The table lists 9 crystals that contain silver together with their formation energy and volume per atom, calculated with r2SCAN in the unnamed plane-wave code.

| crystal | structure | formation energy (eV/atom) | volume per atom (Å³) |
|---|---|---|---|
| Ca2AgAuSb4 | P-4m2 | -0.5523 | 25.3 |
| YAgSn | P-62m | -0.6616 | 23.6 |
| ScAgSn | P-62m | -0.5048 | 21.3 |
| InAgSeS | P3m1 | -0.5015 | 21.2 |
| InAg2Au | P4/mmm | -0.1114 | 18.4 |
| TiAgS2 | P-3m1 | -1.0437 | 17.5 |
| Ti3Ag | Cu3Au type | 0.1171 | 17.0 |
| InCu2Ag | F-43m | 0.0798 | 15.4 |
| Ag2H6SeSO10 | P1 | -0.9244 | 11.6 |

No systematic dependence of the formation energy on the volume per atom can be discerned among the crystals listed. Of all crystals listed, Ca2AgAuSb4 has the largest volume per atom (25.3 Å³) and Ag2H6SeSO10 the smallest (11.6 Å³).